The band gaps shown here for 10 crystals that contain oxygen are calculated values. CP2K was used, with PBE as the method. Unlike the other columns, the mean atomic mass follows directly from the formula.

```
crystal	structure	mean atomic mass (u)	band gap (eV)
NaLiTaNbO6	Cm	39.98	3.6
TiSiPb2O6	P4/mmm	58.63	1.4
HfSi2PbO8	I-4m2	47.49	1.1
ZnO	P6_3mc	40.69	0.7
TaNbCr2O8	C222	42.15	0.2
ZnGa2PbO6	P-6m2	50.80	0.0
VRuO4	P-42_1m	36.00	0.0
NaTaS2O	P4/mmm	56.81	0.0
Sr3TiMoO7	I4mm	43.22	0.0
HfNbO4	Pc	55.90	0.0
```

In this table, band gap and mean atomic mass do not appear to be related in any clear way.